**Calculated maximum gap near the Fermi level, distance to the site's neighbours and change in volume per atom of point defects in crystals that contain selenium**

This table lists 16 point defects in crystals that contain selenium together with their maximum gap near the Fermi level, distance to the site's neighbours and change in volume per atom, each computed with r2SCAN as implemented in the unnamed code.

```
crystal       crystal structure                                            defect  max. gap near the Fermi level (eV)  mean distance to neighbours (Å)  change in volume (%)
Ag2HgSiSe2S2                 C2                        Br-doped, cell of 32 atoms                                0.39                           2.3064                  3.43
Mg2Cd2Te3Se                  C2                                          8.33% Sb                                1.48                           2.8062                  0.00
CuBSe2                    I-42d                        Cd-doped, cell of 40 atoms                                1.68                           2.5818                  2.09
Zn2SeS                     P3m1                        Al-doped, cell of 32 atoms                                1.93                           2.3488                  1.12
ZnIn2Se4                    I-4  10% Cd, +0.75% biaxial strain in the (001) plane                                1.51                           2.6419                 -0.40
BeSe                zinc blende                        Ge-doped, cell of 54 atoms                                1.56                           2.3098                  0.32
Bi2SeO2                  I4/mmm                        As-doped, cell of 45 atoms                                1.06                           1.9511                  0.14
PbSe                  rock salt                        Mg-doped, cell of 32 atoms                                0.65                           2.8913                 -1.68
LuTlSe2                    R-3m                                           12.5% P                                1.04                           2.7668                 -2.24
GaCuSe2                   I-42d                                            10% Tl                                0.34                           2.6700                  1.68
Cd4SeS3                    P3m1                                           11.1% P                                1.12                           2.4964                 -0.34
CdSe                   wurtzite                                          4.17% Zn                                1.12                           2.4824                 -0.98
Mg6Se5S                    C2/m                        Sb-doped, cell of 48 atoms                                1.19                           2.8577                  2.05
MnBi2Se4                   C2/m                        Sn-doped, cell of 28 atoms                                0.89                           3.1406                 -1.06
MgSe                  rock salt                        In-doped, cell of 54 atoms                                1.55                           2.8198                  1.03
GeSe2                     I-42d                        Sn-doped, cell of 48 atoms                                1.43                           2.8208                  0.03
```

Across the table, the maximum gap near the Fermi level spans from 0.34 eV in GaCuSe2 with 10% Tl up to 1.93 eV in Al-doped Zn2SeS. The maximum gap near the Fermi level and the change in volume per atom do not appear to be related in any systematic way here.